**Effective electron mass, minimum direct gap and effective hole mass of crystals that contain indium from calculation**

Using SIESTA with AM05, we calculated the effective electron mass, minimum direct gap and effective hole mass of 6 crystals that contain indium, and the results are collected in the table. Prior to these calculations, r2SCAN was used to relax the structures.

```
crystal      structure  electron mass (mₑ)  minimum direct gap (eV)  hole mass (mₑ)
ScAlGaInAs4         Pm               0.087                    0.696           0.143
In2Ge3O6        I4/mmm               0.500                    0.971           1.065
AlGaIn3P5         Imm2               0.116                    1.241           0.203
YScInN3           Imm2               0.380                    1.460           0.601
Ba3In2O6        I4/mmm               0.302                    1.462           1.169
Sr2InPO6        P4/mmm               0.262                    1.782           0.617
```

As a rule, though not always, the entries with a larger effective electron mass also show a larger effective hole mass. For In2Ge3O6 (effective electron mass 0.500 mₑ, effective hole mass 1.065 mₑ) and Ba3In2O6 (effective electron mass 0.302 mₑ, effective hole mass 1.169 mₑ), the tendency fails: the larger effective electron mass belongs to In2Ge3O6, yet its effective hole mass is smaller. The 3 crystals that contain oxygen have a mean effective hole mass of 0.950 mₑ, the others one of 0.316 mₑ. Values of effective hole mass range from 0.143 mₑ for ScAlGaInAs4 up to 1.169 mₑ for Ba3In2O6.